Calculations with PET-MAD-S 1.6 in UPET 0.3.1 gave the density and mean nearest-neighbour distance of 10 crystals of space group I4/mmm, which are listed here. No calculation is involved in the mean atomic mass, which is determined by the formula.

| crystal | density (g/cm³) | mean atomic mass (u) | mean nearest-neighbour distance (Å) |
|---|---|---|---|
| Al3Ni | 4.25 | 34.9 | 2.678 |
| Ti2NbN3 | 6.40 | 38.4 | 2.109 |
| Sc2InN3 | 5.81 | 41.1 | 2.228 |
| NbH | 7.72 | 47.0 | 2.009 |
| Si2Sn | 4.84 | 58.3 | 2.635 |
| Ti2Ag | 6.58 | 67.9 | 2.831 |
| K2MgI4 | 3.44 | 87.2 | 3.067 |
| BaIr2P2 | 9.66 | 116.7 | 2.567 |
| Sn3PbTe2Se2 | 6.59 | 122.1 | 3.111 |
| Sr2HgSn | 6.42 | 123.6 | 3.464 |

The mean nearest-neighbour distance ranges from 2.009 Å for NbH to 3.464 Å for Sr2HgSn. Where the mean atomic mass is higher, the mean nearest-neighbour distance is usually larger as well. The tendency does not hold for NbH and Al3Ni. Although NbH has the higher mean atomic mass, 47.0 u compared with 34.9 u, its mean nearest-neighbour distance of 2.009 Å is smaller than the 2.678 Å of Al3Ni.